Density of states near the Fermi level and work function of films that contain cadmium

This table gathers calculated values of density of states near the Fermi level and work function for 12 films that contain cadmium. The calculations used PBEsol and were run in VASP.

| crystal | crystal structure | film | DOS within 0.2 eV of the Fermi level (states/eV per atom) | work function (eV) |
|---|---|---|---|---|
| Na2CdFeAs2(001) | P-4m2 | 21.6 Å | 0.73 | 2.35 |
| MgInCd(010) | – | 9 Å, Cd at the surface | 0.60 | 3.79 |
| Nb5Zn6Cd9(111) | – | 12 Å, Zn at the surface | 0.84 | 3.91 |
| Mn2CdO3(001) | – | 7 Å, Mn at the surface | 0.07 | 4.01 |
| In4CdAu(110) | – | 9 Å, Cd at the surface | 0.44 | 4.11 |
| NbCd3(111) | – | 12 Å, Cd at the surface | 1.05 | 4.17 |
| Zn2Al10Cd3(100) | – | 7 Å, Zn at the surface | 0.41 | 4.23 |
| CdAg3(0001) | P6_3/mmc | 4.7 Å | 0.35 | 4.56 |
| Zn2CdAgPt4(110) | – | 8 Å, Ag at the surface | 0.39 | 4.96 |
| CdSe(001) | rock salt | 8.5 Å | 0.18 | 5.03 |
| CdCuSe2(11-20) | R3m | 8.0 Å | 0.58 | 5.49 |
| LiCdO2(11-20) | R-3m | 6.4 Å | 0.79 | 5.67 |

In this set, the work function spans 2.35 eV (Na2CdFeAs2(001)) to 5.67 eV (LiCdO2(11-20)). Across these crystals, the density of states near the Fermi level gives little guide to the work function.